Here are 10 crystals that contain rhodium with their density and Fermi velocity, calculated with PBE using SIESTA. Keep in mind that the mean atomic mass comes from the formula, not from the calculations.

```
crystal  structure  density (g/cm³)  mean Fermi velocity (×10⁵ m/s)  mean atomic mass (u)
NbRh        P4/mmm            10.22                            5.90                    98
MgRh     CsCl type             6.86                            5.76                    64
RhIr3         C2/m            19.61                            5.42                   170
Al2CuRh       P4mm             6.50                            4.87                    55
RhGe      wurtzite             6.95                            4.67                    88
PtRhRu2     I4/mmm            14.53                            4.61                   125
RhRu         P-3m1            12.08                            4.27                   102
CoRhRu2       P2/m            11.47                            4.23                    91
RhMo2     fluorite             9.11                            3.54                    98
FeRh     CsCl type             9.62                            2.92                    79
```

In terms of Fermi velocity, the range runs from 2.92 ×10⁵ m/s for FeRh up to 5.90 ×10⁵ m/s for NbRh. Between the Fermi velocity and the density there is no clear connection in these results. Although RhGe and PtRhRu2 are nearly matched in Fermi velocity (4.67 ×10⁵ m/s and 4.61 ×10⁵ m/s), their density is quite different, 6.95 g/cm³ for RhGe and 14.53 g/cm³ for PtRhRu2.